### The density and mean nearest-neighbour distance of crystals of space group Cm that contain arsenic

Below you will find 10 crystals of space group Cm that contain arsenic, each with its density and mean nearest-neighbour distance. These numbers were calculated, not measured: the method is LDA, and the program is SIESTA 5.4.2. Keep in mind that LDA usually gives volumes slightly smaller than measured, and so densities slightly too high.

```
crystal      density (g/cm³)  mean nearest-neighbour distance (Å)
Al4As3P                  3.4                               2.4049
Ga4In4As3P5              5.0                               2.4279
Ga4As3P                  5.1                               2.3959
AlIn3As4                 5.3                               2.5373
Ga6As4PN                 5.3                               2.2543
AlGaIn4As6               5.4                               2.5418
In4As3P                  5.5                               2.5782
Ga3As2N                  5.7                               2.1526
GaIn5AsN5                6.7                               2.1111
WMo4As4P                 9.6                               2.4834
```

Knowing the mean nearest-neighbour distance of a crystal here does not tell you much about its density.